Distance to the site's neighbours and change in volume per atom in a set of point defects in crystals that contain silicon

Here we look at 12 point defects in crystals that contain silicon. Their distance to the site's neighbours and change in volume per atom were calculated with MACE-MPA-0 in MACE and are given in the table.

```
crystal    crystal structure                      defect  mean distance to neighbours (Å)  change in volume (%)
Si4Ge3C                  R3m  Co-doped, cell of 32 atoms                            1.755                 -1.71
VSiC2                   P3m1  Ga-doped, cell of 48 atoms                            2.061                  0.66
SiO2                  P6_322  As-doped, cell of 36 atoms                            2.269                  1.54
NbNiSi          half-Heusler  Fe-doped, cell of 24 atoms                            2.487                 -0.50
AlCuSiSe4               Ama2  Mg-doped, cell of 42 atoms                            2.548                  2.08
LaRu3Si2              P6/mmm                    16.7% Ga                            2.599                  0.97
Ti2NbVSi8               Pmm2                    6.25% Ge                            2.619                  0.96
RuSi                   P2_13  Os-doped, cell of 32 atoms                            2.708                  0.05
MoSiGe                  I4mm  Ga-doped, cell of 27 atoms                            2.713                  0.70
Pt2SiGe               P2_1/m                      25% Zn                            2.739                  0.94
TiSi                    Pnma                      25% Bi                            2.813                 12.04
Hf5Si3              P6_3/mcm                       5% Nb                            3.143                 -0.57
```

The largest change in volume per atom belongs to TiSi with 25% Bi (12.04 %). The smallest change in volume per atom belongs to Co-doped Si4Ge3C (-1.71 %). For these crystals, the distance to the site's neighbours and the change in volume per atom seem to vary independently of each other.